## Crystals of four elements: formation energy, density and volume per atom

I calculated the formation energy, density and volume per atom of 13 crystals of four elements with PBEsol, running VASP 6.6.1, and set out the values in the table below. Unlike the other columns, the mean atomic mass requires no calculation of the kind described here, since it is fixed by the formula.

```
crystal,structure,formation energy (eV/atom),mean atomic mass (u),density (g/cm³),volume per atom (Å³)
BaSrCl2F2,R-3m,-3.03,55.6,3.68,25.10
In6BAs2P5,I4mm,0.10,71.7,5.83,20.44
Al5InAs3P3,P1,-0.45,47.3,3.51,22.39
AlGa4BAs6,Cm,-0.19,63.9,5.03,21.07
Al3SbAsP,Imm2,-0.33,51.4,3.56,24.01
Tl4NiPtH4,P4/mmm,0.16,107.5,11.31,15.79
Li2AlCuAs2,R3m,-0.44,42.4,4.24,16.58
Sc2GaBiO6,Cm,-2.54,46.5,6.55,11.78
Hf2TaVSi4,Pmmm,-0.39,87.7,9.41,15.47
Cs2LiGaI6,P4/mmm,-1.17,110.4,4.79,38.28
ZrHf4Ti3O4,Cm,-1.84,84.4,10.04,13.96
Cd2SnPb2Te5,R3m,-0.31,139.6,7.65,30.29
TiTaWN3,Pm,-1.27,75.8,12.53,10.04
```

The largest volume per atom in the table belongs to Cs2LiGaI6 and the smallest to TiTaWN3. On the whole, crystals with a higher density have a smaller volume per atom, although there are exceptions. Consider Cd2SnPb2Te5 and Li2AlCuAs2. The density is 7.65 g/cm³ for Cd2SnPb2Te5 and 4.24 g/cm³ for Li2AlCuAs2, so Cd2SnPb2Te5 has the higher density. Its volume per atom, however, is larger: 30.29 Å³, as against 16.58 Å³. Comparing Cd2SnPb2Te5 with Li2AlCuAs2, the larger volume per atom of Cd2SnPb2Te5 is outweighed by its heavier atoms. With a mean atomic mass of 139.6 u against 42.4 u, Cd2SnPb2Te5 ends up as the denser crystal. Cs2LiGaI6 and Al5InAs3P3 also run against the tendency: the density is 4.79 g/cm³ for Cs2LiGaI6 and 3.51 g/cm³ for Al5InAs3P3, yet the volume per atom is 38.28 Å³ for Cs2LiGaI6 and 22.39 Å³ for Al5InAs3P3, so the volume per atom of Cs2LiGaI6 is larger. The higher density of Cs2LiGaI6 compared with Al5InAs3P3 comes entirely from the mass of its atoms. Its mean atomic mass is 110.4 u, whereas that of Al5InAs3P3 is 47.3 u, and this outweighs the larger volume per atom of Cs2LiGaI6.